Calculated elastic constant C11 and elastic constant C13 for crystals that contain beryllium

I calculated the elastic constant C11 and elastic constant C13 of 11 crystals that contain beryllium with PBEsol in the unnamed code, and the table below lists the results. Some of these crystals exist only on paper, and calculations like these do not show which of them can be made.

```json
[
  {"crystal": "BeCd5Se3S3", "structure": "P3m1", "C11 (GPa)": 81, "C13 (GPa)": 43.16},
  {"crystal": "BeTeO4", "structure": "I-4", "C11 (GPa)": 54, "C13 (GPa)": 17.02},
  {"crystal": "Be2InCuS4", "structure": "I-42m", "C11 (GPa)": 120, "C13 (GPa)": 70.28},
  {"crystal": "BeAg2SnS4", "structure": "I-4", "C11 (GPa)": 92, "C13 (GPa)": 60.61},
  {"crystal": "Be2SiSnP4", "structure": "I-4", "C11 (GPa)": 145, "C13 (GPa)": 58.10},
  {"crystal": "Ce2BeAs2Te", "structure": "P-6m2", "C11 (GPa)": 58, "C13 (GPa)": 37.13},
  {"crystal": "BeCd2Se3", "structure": "P3m1", "C11 (GPa)": 76, "C13 (GPa)": 41.27},
  {"crystal": "Zn3Be2SeS4", "structure": "R3m", "C11 (GPa)": 132, "C13 (GPa)": 45.97},
  {"crystal": "BeCd5Te4Se2", "structure": "P3m1", "C11 (GPa)": 65, "C13 (GPa)": 32.06},
  {"crystal": "BeSO4", "structure": "I-4", "C11 (GPa)": 81, "C13 (GPa)": 25.07},
  {"crystal": "MgBeSi2As4", "structure": "I-4", "C11 (GPa)": 107, "C13 (GPa)": 54.36}
]
```

The elastic constant C11 ranges from 54 GPa for BeTeO4 to 145 GPa for Be2SiSnP4. I see the elastic constant C13 and the elastic constant C11 rising together in most cases: a crystal with a higher elastic constant C13 usually has a higher elastic constant C11. Compare BeAg2SnS4 with Zn3Be2SeS4: the first has the higher elastic constant C13 (60.61 GPa against 45.97 GPa) and still the lower elastic constant C11 (92 GPa against 132 GPa). I get a mean elastic constant C11 of 59 GPa for the 3 crystals that contain tellurium and 104 GPa for the remaining ones.